**Survey of crystals of space group P3m1 with respect to density, minimum direct gap and volume per atom**

For 9 crystals of space group P3m1, the density, minimum direct gap and volume per atom were calculated with LAK using VASP. The results are collected in the following table. The column for mean atomic mass is computed from the formula of each crystal and is independent of the method used.

| crystal | density (g/cm³) | minimum direct gap (eV) | mean atomic mass (u) | volume per atom (Å³) |
|---|---|---|---|---|
| Al5BN6 | 3.250 | 4.883 | 19 | 9.78 |
| Mg2SeS | 2.700 | 3.861 | 40 | 24.54 |
| Al2InP3 | 3.200 | 2.761 | 44 | 22.63 |
| YScAlN3 | 4.826 | 2.166 | 34 | 11.63 |
| MgZnTe2 | 4.407 | 1.895 | 86 | 32.49 |
| Al2InN3 | 4.745 | 1.841 | 35 | 12.30 |
| Al2InAs3 | 4.261 | 1.546 | 66 | 25.56 |
| Al2InSb3 | 4.496 | 0.990 | 89 | 32.88 |
| SiGe5 | 4.603 | 0.711 | 65 | 23.52 |

A larger minimum direct gap mostly goes together with a lower mean atomic mass in this table. One departure from the trend concerns Mg2SeS and YScAlN3. With a minimum direct gap of 3.861 eV, Mg2SeS lies above YScAlN3 at 2.166 eV, but its mean atomic mass, 40 u, is higher than that of YScAlN3, 34 u. The comparison of Al2InP3 with Al2InN3 gives a further counterexample. Here Al2InP3 has the larger minimum direct gap (2.761 eV versus 1.841 eV), and its mean atomic mass, at 44 u, is nevertheless higher than the value of 35 u for Al2InN3. No crystal in the table exceeds the minimum direct gap of Al5BN6, which is 4.883 eV, and none falls below that of SiGe5, which is 0.711 eV.